### A comparison of minimum direct gaps among crystals of two elements

The entries of the following table give the minimum direct gaps of 12 crystals of two elements, as computed with HLE17 in VASP 6.6.1. Structural relaxation had been carried out with r2SCAN+D3(BJ) before the properties were calculated. The mean atomic mass listed in the table is obtained from the formula, not from the calculations.

```
crystal  structure  mean atomic mass (u)  minimum direct gap (eV)
InTe           R3m                121.21                    0.682
GaTe          C2/m                 98.66                    1.360
ZrSe2         R-3m                 83.06                    1.283
GaSe          C2/m                 74.35                    1.878
ZrS2          R-3m                 51.78                    1.697
SnO         P4/nmm                 67.35                    2.683
GaS           C2/m                 50.89                    2.508
InS            R3m                 73.44                    1.345
InSe           R3m                 96.90                    0.868
HfSe2    CdI2 type                112.14                    1.599
ZrO2          R-3m                 41.07                    4.354
InSe         P-6m2                 96.90                    0.870
```

The minimum direct gap and the mean atomic mass broadly move in opposite directions. Where the minimum direct gap is larger, the mean atomic mass is usually lower. The trend does not hold for every pair. For HfSe2 the minimum direct gap is 1.599 eV, larger than the 1.283 eV of ZrSe2, but the mean atomic mass of HfSe2 is 112.14 u, which is higher than the 83.06 u found for ZrSe2.

The minimum direct gap decreases monotonically along ZrO2 4.354 eV, ZrS2 1.697 eV, ZrSe2 1.283 eV, in which one element is replaced by the next heavier member of its group. The minimum direct gap ranges from 0.682 eV for InTe to 4.354 eV for ZrO2.